Crystals that contain sulfur: calculated density and mean nearest-neighbour distance

Consider the 9 crystals that contain sulfur in the table below, whose density and mean nearest-neighbour distance have been obtained from r2SCAN calculations run in VASP.

| crystal | structure | density (g/cm³) | mean nearest-neighbour distance (Å) |
|---|---|---|---|
| GaCuHg2S4 | Aem2 | 6.2 | 2.35 |
| Sc2ZrS2N2 | P-6m2 | 3.8 | 2.36 |
| Zn2SeS | Cm | 4.8 | 2.36 |
| CdCu2SnSe2S2 | Pc | 5.3 | 2.38 |
| Mg2Zn2SeS3 | R3m | 3.4 | 2.40 |
| Mg5SeS4 | I-4m2 | 2.3 | 2.46 |
| SrLuCuS3 | Cmcm | 5.5 | 2.49 |
| ScTaPb2S6 | Fm-3m | 5.9 | 2.62 |
| Mg2Cd4Te5S | Cm | 4.9 | 2.69 |

The mean nearest-neighbour distance is largest for Mg2Cd4Te5S, at 2.69 Å, and smallest for GaCuHg2S4, at 2.35 Å. If we compare the density with the mean nearest-neighbour distance, no clear pattern emerges from these crystals.